I computed the formation energy, density and mean nearest-neighbour distance of 10 crystals of space group Fd-3m at the PET-MAD-S 1.6 level with UPET 0.3.1, and the table below summarizes the values. The column with the mean atomic mass is determined by the formula of each crystal rather than by the calculations.

| crystal | mean atomic mass (u) | formation energy (eV/atom) | density (g/cm³) | mean nearest-neighbour distance (Å) |
|---|---|---|---|---|
| InTl | 159.6 | 0.02 | 9.380 | 3.42 |
| MgHgTe2 | 120.0 | -0.48 | 7.166 | 3.01 |
| MgAl | 25.6 | 0.05 | 2.266 | 2.98 |
| In3Te4 | 122.1 | -0.40 | 5.901 | 2.91 |
| Ag2BrCl | 82.8 | -0.59 | 6.026 | 2.81 |
| PdPt | 150.8 | -0.07 | 16.565 | 2.78 |
| CaMgS2 | 32.1 | -2.08 | 2.633 | 2.69 |
| HfS2 | 80.9 | -1.83 | 5.804 | 2.55 |
| Zr2C | 64.8 | -0.74 | 6.061 | 2.31 |
| TaNbC2 | 74.5 | -0.72 | 11.024 | 2.23 |

There is a general tendency for the formation energy to be higher when the mean nearest-neighbour distance is larger. This does not hold for CaMgS2 and TaNbC2. Although the mean nearest-neighbour distance of CaMgS2 is larger (2.69 Å compared with 2.23 Å), its formation energy of -2.08 eV/atom is lower than the -0.72 eV/atom of TaNbC2. Likewise, MgHgTe2 does not follow the trend when compared with PdPt. With a mean nearest-neighbour distance of 3.01 Å, MgHgTe2 exceeds the 2.78 Å of PdPt, while its formation energy (-0.48 eV/atom) is lower than the -0.07 eV/atom found for PdPt.